I calculated the mean nearest-neighbour distance and surface energy for 20 films with (11-20) faces with r2SCAN, using the unnamed plane-wave code, and list the results below.

<table>
<tr><th>crystal</th><th>crystal structure</th><th>film</th><th>mean nearest-neighbour distance (Å)</th><th>surface energy (J/m²)</th></tr>
<tr><td>La3ScGe3(11-20)</td><td>P-6m2</td><td>11.7 Å</td><td>2.88</td><td>1.0</td></tr>
<tr><td>Ag(11-20)</td><td>P6_3/mmc</td><td>5.7 Å</td><td>2.81</td><td>1.1</td></tr>
<tr><td>LaTiAl4(11-20)</td><td>P6/mmm</td><td>4.5 Å</td><td>2.79</td><td>1.2</td></tr>
<tr><td>Al3Ag(11-20)</td><td>P-6m2</td><td>13.0 Å</td><td>2.75</td><td>1.0</td></tr>
<tr><td>BaPdAs(11-20)</td><td>P-6m2</td><td>10.8 Å</td><td>2.75</td><td>0.9</td></tr>
<tr><td>AgBiAsI(11-20)</td><td>R3m</td><td>6.2 Å</td><td>2.74</td><td>0.3</td></tr>
<tr><td>K4ZnP2(11-20)</td><td>R-3m</td><td>5.7 Å</td><td>2.73</td><td>0.3</td></tr>
<tr><td>GaInSb2(11-20)</td><td>R3m</td><td>8.9 Å</td><td>2.69</td><td>0.5</td></tr>
<tr><td>Y2Sc2Si3(11-20)</td><td>P-6m2</td><td>9.4 Å</td><td>2.66</td><td>1.1</td></tr>
<tr><td>In3AsP2(11-20)</td><td>P3m1</td><td>8.4 Å</td><td>2.55</td><td>0.6</td></tr>
<tr><td>Cd5SeS4(11-20)</td><td>R3m</td><td>8.3 Å</td><td>2.50</td><td>0.4</td></tr>
<tr><td>ZnCu(11-20)</td><td>R-3m</td><td>7.9 Å</td><td>2.49</td><td>1.4</td></tr>
<tr><td>LiCuS(11-20)</td><td>P6_3/mmc</td><td>7.8 Å</td><td>2.28</td><td>0.5</td></tr>
<tr><td>NbN(11-20)</td><td>WC type</td><td>8.8 Å</td><td>2.15</td><td>3.2</td></tr>
<tr><td>Si3Ge3Sn2C2(11-20)</td><td>R3m</td><td>7.5 Å</td><td>2.13</td><td>0.7</td></tr>
<tr><td>In2CO(11-20)</td><td>P3m1</td><td>7.4 Å</td><td>2.13</td><td>1.0</td></tr>
<tr><td>MgZn2N2(11-20)</td><td>P-3m1</td><td>5.0 Å</td><td>2.04</td><td>1.9</td></tr>
<tr><td>VMoN2(11-20)</td><td>P6_3/mmc</td><td>5.6 Å</td><td>1.97</td><td>2.7</td></tr>
<tr><td>Li2NbBiO6(11-20)</td><td>R-3</td><td>5.2 Å</td><td>1.94</td><td>1.0</td></tr>
<tr><td>AlInCu2O4(11-20)</td><td>P-3m1</td><td>7.8 Å</td><td>1.87</td><td>0.9</td></tr>
</table>

La3ScGe3(11-20) has the largest mean nearest-neighbour distance in the table, at 2.88 Å, and AlInCu2O4(11-20) the smallest, at 1.87 Å. There is no evident tendency linking surface energy and mean nearest-neighbour distance among these entries.